Effective electron mass, mean nearest-neighbour distance and band gap of crystals that contain magnesium

This table holds calculated values of effective electron mass, mean nearest-neighbour distance and band gap for 14 crystals that contain magnesium. The calculations used LDA and were run in SIESTA.

```
crystal      structure  electron mass (mₑ)  mean nearest-neighbour distance (Å)  band gap (eV)
Mg3AsP            Pmm2               0.151                               2.6048            1.2
CaMgAsI           Pmm2               0.200                               2.6986            1.1
MgZnSi2O6           Cm               0.399                               1.6943            3.8
Mg2SiGeN4           Pc               0.309                               1.8374            3.6
MgCu2SiS4        I-42m               0.242                               2.2137            1.9
MgSnO3             R32               0.252                               2.0401            2.2
CaMg3Se4         Pm-3m               0.269                               2.7699            1.5
Mg4AsBr3Cl2      P-62m               0.265                               2.5443            2.2
Mg4SiSnO8         P3m1               0.420                               1.8569            3.0
MgZnW2O8            P2               1.611                               1.8661            3.1
Mg2Al3GaO8        R-3m               0.376                               1.9204            4.6
MgZrO3            P4mm               0.407                               2.0112            2.1
MgSn3O4           Pmm2               0.393                               2.1051            0.4
Mg3TeSeS          Imm2               0.205                               2.5525            2.0
```

Crystals with a larger mean nearest-neighbour distance mostly have a smaller band gap. Compare CaMg3Se4 and MgSn3O4: the mean nearest-neighbour distance is 2.7699 Å for CaMg3Se4 and 2.1051 Å for MgSn3O4, while the band gap is 1.5 eV and 0.4 eV. Against the tendency, the band gap of CaMg3Se4 is larger. Of all entries, CaMg3Se4 has the largest mean nearest-neighbour distance, 2.7699 Å, and MgZnSi2O6 the smallest, 1.6943 Å.